## Elastic constant C44, density and Young's modulus: crystals of two elements

We calculated the elastic constant C44, density and Young's modulus of 7 crystals of two elements with PBE, using CP2K. The table collects the results.

```
crystal               C44 (GPa)  density (g/cm³)  Young's modulus (GPa)
InC (rock salt)              54            7.387                 149.05
Li3N (P6/mmm)                19            1.296                  85.49
ScCu (CsCl type)             46            5.199                 105.38
Zn2Pt (antifluorite)         30           10.099                  55.14
RuO2 (rutile)               110            6.875                 258.31
ScRu (CsCl type)             43            7.337                 144.39
SnC (zinc blende)           115            6.469                 208.87
```

The density ranges from 1.296 g/cm³ for Li3N up to 10.099 g/cm³ for Zn2Pt. Knowing the density of a crystal in this table tells us little about its Young's modulus.